For 16 crystals that contain manganese the calculated maximum atomic spin moment and band gap are given below. The calculations used LDA and were run in CP2K 2026.2. All structures had first been relaxed using r2SCAN.

| crystal | structure | max. spin moment of an atom (μB) | band gap (eV) |
|---|---|---|---|
| VMnO3 | R3c | 4.30 | 0.00 |
| MgMn6GeSn5 | P6mm | 3.42 | 0.00 |
| Ca3Mn2O7 | Cmc2_1 | 2.80 | 0.47 |
| MnSeO4 | Cmcm | 4.76 | 0.46 |
| MnH4Br2O2 | C2/m | 4.79 | 1.87 |
| ZrMnO3 | R3c | 4.63 | 1.95 |
| MgMn6Ge3Sn3 | P-6m2 | 2.73 | 0.00 |
| MnH4Cl2O2 | C2/m | 4.80 | 1.88 |
| Y3MnO6 | P-62m | 3.72 | 0.00 |
| MgMn6Ge5Sn | P-6m2 | 2.48 | 0.00 |
| MnO2 | P4_2nm | 2.64 | 0.24 |
| KMnCO3F | P-6m2 | 4.87 | 1.89 |
| MgMnO2 | C2/m | 4.69 | 1.06 |
| MnCdTe2 | Cm | 4.64 | 1.11 |
| MnSeO3 | Pnma | 4.80 | 1.22 |
| MnCu2Sn | Cmcm | 3.83 | 0.00 |

Crystals with a larger maximum atomic spin moment tend to have a larger band gap as well, though not in every case. The tendency does not hold for VMnO3 and Ca3Mn2O7. Although VMnO3 has the larger maximum atomic spin moment, 4.30 μB compared with 2.80 μB, its band gap of 0.00 eV is smaller than the 0.47 eV of Ca3Mn2O7. The same kind of departure appears for MnSeO3 and ZrMnO3. Here MnSeO3 reaches a larger maximum atomic spin moment, 4.80 μB as opposed to 4.63 μB, and still its band gap is smaller, at 1.22 eV compared with 1.95 eV for ZrMnO3. Although ZrMnO3 and MnCdTe2 share nearly the same maximum atomic spin moment (4.63 μB, 4.64 μB), they differ clearly in band gap (1.95 eV, 1.11 eV).